The table lists the densities of states near the Fermi level of 17 crystals that contain lead, calculated with SCAN in VASP. The structures had been relaxed beforehand with PBEsol. Unlike the other columns, the mean atomic mass follows directly from the formula.

```
crystal     structure  mean atomic mass (u)  DOS within 0.2 eV of the Fermi level (states/eV per atom)
SrAl2PbO6      P4/mmm                  44.5                                                      0.555
InCuPtPb        F-43m                 145.2                                                      0.545
ScPb2PS6        Fm-3m                  68.3                                                      0.398
SrRhPbO4         I4mm                  66.0                                                      0.498
LiLaPbP2         Pmmm                  83.0                                                      0.268
LiInPtPb        F-43m                 131.0                                                      0.283
Pb5Bi             R32                 207.5                                                      0.473
RuPbS4           Cmmm                  72.8                                                      0.839
Cd4PbS5        I4/mmm                  81.7                                                      0.062
Si2Sn3Pb3        P3m1                 129.2                                                      0.189
Pb5As             R32                 185.2                                                      0.501
ScPb2PTe6       Fm-3m                 125.6                                                      0.430
GePb6C             Pm                 166.0                                                      0.428
SrRu2PbO6        Amm2                  59.3                                                      0.507
Ge5Pb3           P3m1                 123.1                                                      0.309
Si3Ge2PbC2       P3m1                  57.6                                                      0.200
NbSnPb2O6        I4mm                  72.2                                                      0.462
```

Comparing mean atomic mass with density of states near the Fermi level across the table reveals no clear pattern. In this set, the density of states near the Fermi level is highest for RuPbS4 (0.839 states/eV per atom) and lowest for Cd4PbS5 (0.062 states/eV per atom). For RuPbS4 and NbSnPb2O6, the mean atomic mass barely differs (72.8 u, 72.2 u), while the density of states near the Fermi level does (0.839 states/eV per atom, 0.462 states/eV per atom). Some of these crystals exist only on paper, and calculations like these cannot tell which ones can be made.